Calculated values (PET-OMat-S+D3(BJ), UPET) of the layer spacing, energy above the bulk and mean nearest-neighbour distance for 10 sheets that contain selenium follow.

| crystal | form | layer spacing (Å) | energy above the bulk (J/m²) | mean nearest-neighbour distance (Å) |
|---|---|---|---|---|
| Y2Se3 | 3 layers | 9.48 | 0.3 | 2.7925 |
| GaIn5Se5S | 2 layers | 8.25 | 0.3 | 2.5843 |
| Hf2Se3S | 2 layers | 6.05 | 0.4 | 2.6119 |
| Pt3Se5S | 3 layers | 4.94 | 0.7 | 2.4709 |
| Hf3Se5S | 2 layers | 6.06 | 0.4 | 2.6210 |
| WMoSe4 | 3 layers | 6.42 | 0.6 | 2.5307 |
| SbSe2 | 2 layers | 4.93 | 0.5 | 2.5401 |
| Ga3SeS2 | 2 layers | 7.80 | 0.3 | 2.3698 |
| HfSe2 | 3 layers | 6.08 | 0.4 | 2.6693 |
| GaSe | 2 layers | 7.94 | 0.3 | 2.4644 |

The largest layer spacing in the table belongs to Y2Se3 (9.48 Å), the smallest to SbSe2 (4.93 Å). As a rule, a higher energy above the bulk goes with a smaller layer spacing, though not in every case. WMoSe4 goes against this: its energy above the bulk is higher than that of Hf2Se3S (0.6 J/m² against 0.4 J/m²), yet its layer spacing is larger (6.42 Å against 6.05 Å).